## Crystals of space group C2/m: computed minimum direct gaps

The following minimum direct gaps of 12 crystals of space group C2/m were calculated with VASP 6.6.1 at the revTPSS level. The crystal structures were relaxed beforehand with r2SCAN. Unlike the other columns, the mean atomic mass follows directly from the formula.

| crystal | minimum direct gap (eV) | mean atomic mass (u) |
|---|---|---|
| ZrPtSn2Se8 | 0.30 | 96.3 |
| CrPb2O5 | 1.99 | 68.3 |
| In2O3 | 1.06 | 55.5 |
| CdCu2SnO4 | 0.42 | 52.8 |
| YScIn2N4 | 1.98 | 52.4 |
| ScGaIn2N4 | 1.16 | 50.0 |
| Zr3HfO8 | 3.76 | 48.3 |
| Ga2In2GeO8 | 1.70 | 43.8 |
| Zn3SiGe2N6 | 1.30 | 37.8 |
| Ga2O3 | 2.42 | 37.5 |
| Mg2As2O7 | 3.68 | 28.2 |
| Al2O3 | 5.05 | 20.4 |

- The minimum direct gaps span 0.30 eV (ZrPtSn2Se8) to 5.05 eV (Al2O3).
- Crystals with a larger minimum direct gap mostly have a lower mean atomic mass, though not without exception.
- CrPb2O5 and ScGaIn2N4 go against this tendency: CrPb2O5 has the larger minimum direct gap (1.99 eV against 1.16 eV), yet its mean atomic mass is higher (68.3 u against 50.0 u).
- The series Al2O3 5.05 eV, Ga2O3 2.42 eV, In2O3 1.06 eV replaces one element by the next in its group, and the minimum direct gap decreases each time.

These results do not tell whether each crystal can be prepared, and some of the structures exist only on paper.